Comparing Young's modulus and elastic constant C33 among crystals that contain zirconium

For 15 crystals that contain zirconium, we collect here the Young's modulus and elastic constant C33 as calculated with PET-MAD-S 1.6 using UPET 0.3.1.

```
crystal             Young's modulus (GPa)  C33 (GPa)
Zr3Mo3C2N4 (P-3m1)                    331      563.4
ZrHf3Nb4N8 (P-6m2)                    431      553.1
ZrMoCN (P3m1)                         407      536.0
Zr3Hf3TiN7 (I4mm)                     332      491.8
ZrW2C3 (P-3m1)                        376      441.3
Zr2HfNb2N5 (R3m)                      294      345.1
Ba2ZrPbO6 (P4/mmm)                    214      272.8
ZrAl (P4/mmm)                         139      173.1
Zr2GaSb3 (P-4m2)                      128      162.8
Zr2Ta (P3m1)                           42      161.4
ZrPdPb2 (P4/nmm)                       65      116.4
CsZrCuN2 (P-4m2)                       71       94.0
Zr2HfMoF12 (R-3m)                      81       92.6
Zr4SeS7 (R3m)                          70       91.4
CsRbZrF6 (P3m1)                        35       41.2
```

Of all entries, ZrHf3Nb4N8 shows the highest Young's modulus, 431 GPa, and CsRbZrF6 the lowest, 35 GPa. There is a general trend for the Young's modulus to be higher where the elastic constant C33 is higher.

Zr2Ta does not fit this tendency: its elastic constant C33 is higher than that of Zr2HfMoF12 (161.4 GPa against 92.6 GPa), yet its Young's modulus is lower (42 GPa against 81 GPa). Zr3Mo3C2N4 and ZrMoCN also go against the tendency. With 563.4 GPa, Zr3Mo3C2N4 has the higher elastic constant C33 of the two (ZrMoCN: 536.0 GPa), but its Young's modulus of 331 GPa is lower than the 407 GPa found for ZrMoCN. Of the crystals in the table, 3 contain carbon. Their mean Young's modulus is 371 GPa, against 158 GPa for the others.